Table of elastic constant C13, elastic constant C44 and Debye temperature: crystals of space group I-4m2

Using UPET and PET-OMat-S, the elastic constant C13, elastic constant C44 and Debye temperature were calculated for 8 crystals of space group I-4m2. The results are tabulated below.

| crystal | C13 (GPa) | C44 (GPa) | elastic Debye temperature (K) |
|---|---|---|---|
| Hg5Se3S2 | 37.56 | 22.55 | 155.2 |
| Zn2Cd3TeS4 | 45.53 | 23.93 | 229.9 |
| Zn2CdSeS2 | 48.00 | 35.39 | 276.2 |
| Al2TlP3 | 52.55 | 49.97 | 346.2 |
| Al3P2N | 76.81 | 71.60 | 622.8 |
| Sc5In2N7 | 112.86 | 63.40 | 438.4 |
| ZrHfO4 | 132.33 | 33.41 | 389.8 |
| NbNiRuSi2 | 146.57 | 56.27 | 412.3 |

A higher Debye temperature usually goes with a higher elastic constant C13 in this table. A case that does not fit is the comparison of Al3P2N (Debye temperature 622.8 K, elastic constant C13 76.81 GPa) with ZrHfO4 (Debye temperature 389.8 K, elastic constant C13 132.33 GPa), where the higher Debye temperature is accompanied by a lower elastic constant C13. Among the crystals listed, NbNiRuSi2 has the highest elastic constant C13, at 146.57 GPa, while Hg5Se3S2 has the lowest, at 37.56 GPa.